### Computed elastic constant C44 and lattice parameter a of selected crystals with the spinel structure that contain sulfur

Using SevenNet 0.13.0 with SevenNet-0, the elastic constant C44 and lattice parameter a of 6 crystals with the spinel structure that contain sulfur were calculated, and they are listed in the following table. The column for mean atomic mass follows from the formula of each crystal and does not depend on the calculations.

| crystal | mean atomic mass (u) | C44 (GPa) | a (Å) |
|---|---|---|---|
| Cr2NiS4 | 42 | 33.86 | 9.68 |
| MgAl2S4 | 30 | 47.77 | 10.23 |
| Al2CdS4 | 42 | 43.20 | 10.38 |
| La2CdS4 | 74 | 19.99 | 11.81 |
| Ni2CuS4 | 44 | 39.05 | 9.54 |
| ZnAl2S4 | 35 | 53.02 | 10.09 |

The highest elastic constant C44 belongs to ZnAl2S4, at 53.02 GPa, while La2CdS4 has the lowest, at 19.99 GPa. As a tendency, the mean atomic mass decreases as the elastic constant C44 increases, so crystals with a higher elastic constant C44 mostly show a lower mean atomic mass. Ni2CuS4 goes against this tendency: its elastic constant C44 is higher than that of Cr2NiS4 (39.05 GPa against 33.86 GPa), yet its mean atomic mass is higher (44 u against 42 u).